Data set: band gap, ionisation energy and electron affinity of films that contain silicon

Included here are 7 films that contain silicon, each with its band gap, ionisation energy and electron affinity. The calculations were carried out in GPAW 26.7.0 at the r2SCAN level.

```
crystal,crystal structure,film,band gap (eV),ionisation energy (eV),electron affinity (eV)
SiO2(0001),P3_221,12.7 Å,4.577,8.70,4.1
SiGeO4(001),P-42_1m,5.6 Å,3.712,8.38,4.7
SnSiO4(010),Cmmm,6.4 Å,2.364,7.84,5.5
SiGe2(101),I4_1/amd,"3.9 Å, H-capped",2.276,5.10,2.8
Si3Ge(100),Pmn2_1,"7.8 Å, H-capped",1.979,4.99,3.0
Si3Sn(100),Pmn2_1,"8.1 Å, H-capped",1.363,4.82,3.5
SiGe(10-10),P6_3mc,"13.6 Å, H-capped",0.843,4.49,3.6
```

The largest band gap in the table belongs to SiO2(0001) (4.577 eV), and the smallest to SiGe(10-10) (0.843 eV). Without exception, the order of the crystals by ionisation energy matches their order by band gap. The 3 crystals that contain oxygen have a mean band gap of 3.551 eV. For the remaining entries the mean is 1.615 eV.